We calculated the formation energies of 12 crystals of two elements with PET-OMat-S in UPET and list the results below. The mean atomic mass is not a calculated result but follows directly from the chemical formula.

| crystal | formation energy (eV/atom) | mean atomic mass (u) |
|---|---|---|
| Mn3Si (Fm-3m) | -0.375 | 48 |
| OsRe3 (Pm-3n) | 0.219 | 187 |
| NbS (NiAs type) | -0.900 | 62 |
| Pd2Pt (I4/mmm) | -0.030 | 136 |
| YB2 (P6/mmm) | -0.575 | 37 |
| Be12Fe (I4/mmm) | -0.068 | 13 |
| NbN (wurtzite) | -0.722 | 53 |
| Co2Ge (Pnma) | -0.154 | 63 |
| HfIr3 (Cu3Au type) | -0.805 | 189 |
| NiRu (P4/nmm) | 0.112 | 80 |
| Si7Sn5 (Cm) | 0.161 | 66 |
| InSe (Pnnm) | -0.486 | 97 |

The formation energy ranges from -0.900 eV/atom for NbS to 0.219 eV/atom for OsRe3. Across the table, the mean atomic mass varies without evident dependence on the formation energy.